**Gap between filled and empty levels and maximum atomic spin moment of point defects in crystals that contain antimony**

For 7 point defects in crystals that contain antimony we calculated the gap between filled and empty levels and maximum atomic spin moment with HSE06, using VASP, and collected the results in the table below. All crystal structures were first relaxed with PBE+D3(BJ), and the calculations were then done on those structures.

\begin{tabular}{lrrrr}
\hline
crystal & crystal structure & defect & gap between filled and empty levels (eV) & max. spin moment of an atom (μB) \\
\hline
SbSI & Pnma & Te-doped, cell of 24 atoms & 0.6 & 0.452 \\
Sb4S4I3Br & Pm & As-doped, cell of 24 atoms & 0.3 & 0.185 \\
Sb2Te3 & R-3m & Te-on-Sb antisite, −1\% biaxial strain in the (0001) plane, cell of 35 atoms & 0.2 & 0.386 \\
Sb2Te2Se & R3m & Si-doped, cell of 35 atoms & 0.1 & 0.031 \\
ScSb3Te4Se2 & R3m & Te-on-Sb antisite (site 2 of 3), cell of 30 atoms & 0.0 & 0.163 \\
Bi2Sb2Te3Se3 & R3m & Sb vacancy (site 2 of 2), cell of 29 atoms & 0.0 & 0.156 \\
BiSbTe2Se & R3m & Sb vacancy (next to 3 Se and 3 Te), cell of 29 atoms & 0.0 & 0.082 \\
\hline
\end{tabular}

As a rule, the gap between filled and empty levels is larger where the maximum atomic spin moment is larger. This is a tendency, not a strict law. The Te-on-Sb antisite in ScSb3Te4Se2 and Si-doped Sb2Te2Se go against this tendency. The Te-on-Sb antisite in ScSb3Te4Se2 has the larger maximum atomic spin moment of the two (0.163 μB against 0.031 μB), yet its gap between filled and empty levels (0.0 eV) is smaller than that of Si-doped Sb2Te2Se (0.1 eV).